**Results for point defects in crystals that contain caesium: change in volume per atom and maximum atomic spin moment**

Below are the change in volume per atom and maximum atomic spin moment of 10 point defects in crystals that contain caesium. All values were calculated at the PBEsol level with VASP.

```
crystal     crystal structure                      defect  change in volume (%)  max. spin moment of an atom (μB)
Cs2LiInCl6              Fm-3m                     16.7% O                -5.306                             0.630
Cs2SnSe3                 C2/m                    8.33% Sr                -2.282                             0.175
Cs2PtF6                 Fm-3m                     16.7% O                -0.454                             0.506
Cs2ZrI6                 Fm-3m                    12.5% Ba                -0.452                             0.223
Cs3ZnBr5               I4/mcm  Cu-doped, cell of 36 atoms                -0.300                             0.422
Cs2BrCl                P4/mmm   S-doped, cell of 32 atoms                 0.292                             0.478
CsCoCl3              P6_3/mmc                      25% Cu                 0.332                             2.464
CsCuO2                   Cmcm                    12.5% Zn                 0.669                             0.196
CsSbP2O8                  P-3                     4.17% N                 0.843                             0.540
Cs2O                     R-3m                     8.33% N                 1.951                             0.595
```

Comparing the change in volume per atom with the maximum atomic spin moment across the table, no consistent relation emerges.